Computed defect formation energy and outward shift of the neighbours of gold vacancies

Calculations with MACE-MPA-0 in MACE 0.3.16 supplied the defect formation energy and outward shift of the neighbours of the 8 gold vacancies shown in the table.

| crystal | crystal structure | defect | defect formation energy (eV) | mean outward shift of neighbours (Å) |
|---|---|---|---|---|
| SrAu2O4 | I4_1/a | Au vacancy, cell of 27 atoms | 3.461 | 0.189 |
| AuPd | R-3m | Au vacancy, cell of 31 atoms | 0.931 | -0.047 |
| CuAu3 | Cu3Au type | Au vacancy, cell of 31 atoms | 0.650 | -0.060 |
| CoAuSi4 | C2/m | Au vacancy, −0.8% biaxial strain in the (10-10) plane, cell of 23 atoms | 0.573 | -0.208 |
| Au | bcc | Au vacancy, cell of 31 atoms | 0.532 | -0.100 |
| CuAu5Sn6 | P-3m1 | Au vacancy (site 3 of 3), cell of 35 atoms | 0.521 | -0.114 |
| AuO | C2/c | Au vacancy (next to 2 O), cell of 31 atoms | 0.503 | -0.066 |
| BeAuSb | Cmc2_1 | Au vacancy, cell of 23 atoms | 0.354 | -0.157 |

Among the crystals listed, the Au vacancy in SrAu2O4 has the largest outward shift of the neighbours, at 0.189 Å, and the Au vacancy in CoAuSi4 the smallest outward shift of the neighbours, at -0.208 Å. The outward shift of the neighbours and the defect formation energy tend to rise together in this table. The Au vacancy in AuO has a larger outward shift of the neighbours than the Au vacancy in CoAuSi4 (-0.066 Å against -0.208 Å), yet its defect formation energy is lower, at 0.503 eV against 0.573 eV. The energies listed apply to neutral defects, taking the pure elements as the source and sink of exchanged atoms.